This table collects 8 crystals that contain tellurium together with their band gaps. The values come from calculations with PBE, run in PySCF 2.15.1. A different method, r2SCAN, was used earlier to relax the crystal structures. The mean atomic mass is worked out from the formula, not from the calculations.

<table>
<tr><th>crystal</th><th>structure</th><th>band gap (eV)</th><th>mean atomic mass (u)</th></tr>
<tr><td>Cd2TeS</td><td>P4/mmm</td><td>0.000</td><td>96.12</td></tr>
<tr><td>AgSbTe2</td><td>P4/mmm</td><td>0.000</td><td>121.21</td></tr>
<tr><td>SnTe</td><td>rock salt</td><td>0.000</td><td>123.16</td></tr>
<tr><td>BiSbTe2Se</td><td>Cm</td><td>0.423</td><td>132.98</td></tr>
<tr><td>Sn2Pb4Te4SeS</td><td>Cm</td><td>0.430</td><td>140.64</td></tr>
<tr><td>Hg8Te6SeS</td><td>Pmm2</td><td>0.000</td><td>155.08</td></tr>
<tr><td>Pb2TeSe</td><td>P4/mmm</td><td>0.185</td><td>155.24</td></tr>
<tr><td>PbTe</td><td>rock salt</td><td>0.776</td><td>167.40</td></tr>
</table>

Averaged over the 3 crystals that contain lead, the band gap is 0.464 eV. Over all the others, it is 0.085 eV. There is a tendency here: a larger band gap usually goes along with a higher mean atomic mass. BiSbTe2Se and Hg8Te6SeS go against this. With 0.423 eV, BiSbTe2Se has the larger band gap (for Hg8Te6SeS it is 0.000 eV), but the mean atomic mass of BiSbTe2Se, 132.98 u, is lower than that of Hg8Te6SeS, 155.08 u.